Change in volume per atom, substitution energy and distance to the site's neighbours across point defects in crystals that contain nitrogen

The table collects PBEsol results from Quantum ESPRESSO for the change in volume per atom, substitution energy and distance to the site's neighbours of 8 point defects in crystals that contain nitrogen.

| crystal | crystal structure | defect | change in volume (%) | substitution energy (eV) | mean distance to neighbours (Å) |
|---|---|---|---|---|---|
| V3Ga3N8 | P-6 | O-doped, cell of 28 atoms | 0.30 | -2.26 | 1.89 |
| WN | WC type | Mo-doped, cell of 36 atoms | -0.12 | -0.63 | 2.21 |
| InN | wurtzite | Mg-doped, cell of 36 atoms | -0.91 | -0.10 | 2.10 |
| SiGe5N8 | Pm | B-doped, cell of 28 atoms | -3.82 | 0.34 | 1.60 |
| ZrN | rock salt | C-doped, cell of 32 atoms | 0.49 | 1.72 | 2.27 |
| ZrHfN2 | Pmma | C-doped, cell of 32 atoms | 0.49 | 2.11 | 2.26 |
| Hf2TiCN2 | P3m1 | Si-doped, cell of 24 atoms | 4.54 | 3.55 | 2.40 |
| InAlN2 | R3m | Pb-doped, cell of 28 atoms | 3.97 | 4.24 | 2.31 |

Si-doped Hf2TiCN2 has the largest distance to the site's neighbours in the table (2.40 Å), and B-doped SiGe5N8 has the smallest distance to the site's neighbours (1.60 Å). The change in volume per atom and the distance to the site's neighbours follow a common tendency, with a larger change in volume per atom generally going with a larger distance to the site's neighbours. Compared with Mo-doped WN, O-doped V3Ga3N8 has a larger change in volume per atom (0.30 % against -0.12 %) but a smaller distance to the site's neighbours (1.89 Å against 2.21 Å), contrary to the trend.

We consider neutral defects only, and the energies assume atoms exchanged with the pure elements.